# Results for crystals of four elements: mean nearest-neighbour distance, formation energy and density

We calculate mean nearest-neighbour distance, formation energy and density for 11 crystals of four elements with PET-OMat-S, using UPET, and list them below.

| crystal | structure | mean nearest-neighbour distance (Å) | formation energy (eV/atom) | density (g/cm³) |
|---|---|---|---|---|
| CsLuTeSe | Pmm2 | 2.96 | -1.29 | 4.6 |
| Sr2VInS6 | Pmm2 | 2.47 | -1.14 | 3.5 |
| Al3B3P2N4 | Cm | 1.69 | -0.67 | 2.9 |
| ZrTi2MoSi4 | Pm | 2.51 | -0.66 | 5.3 |
| Cd2CuAg3I8 | C2 | 2.78 | -0.52 | 5.0 |
| Ti3TaSi2Ge2 | Pmmm | 2.62 | -0.40 | 6.9 |
| Al3Ga2InAs6 | P3m1 | 2.50 | -0.37 | 4.4 |
| Ge2BiSbTe5 | Cm | 2.84 | -0.10 | 6.2 |
| AlGa3In2N6 | C2/m | 2.12 | -0.06 | 7.1 |
| GeBiSbTe4 | I-4m2 | 3.05 | -0.04 | 6.5 |
| Ti3TaNb2C6 | P-6m2 | 2.21 | 0.00 | 6.8 |

The formation energy is highest for Ti3TaNb2C6, at 0.00 eV/atom, and lowest for CsLuTeSe, at -1.29 eV/atom. Crystals with a higher formation energy tend to have a higher density as well.

Compare Al3Ga2InAs6 with ZrTi2MoSi4: the formation energy of Al3Ga2InAs6 is higher at -0.37 eV/atom (against -0.66 eV/atom), but its density of 4.4 g/cm³ is lower than the 5.3 g/cm³ of ZrTi2MoSi4. Compare Al3B3P2N4 and ZrTi2MoSi4. Their formation energies nearly match at -0.67 eV/atom and -0.66 eV/atom, while their densities stand clearly apart at 2.9 g/cm³ and 5.3 g/cm³. Of the crystals listed, 3 contain germanium. Their mean formation energy is -0.18 eV/atom, that of the others -0.59 eV/atom.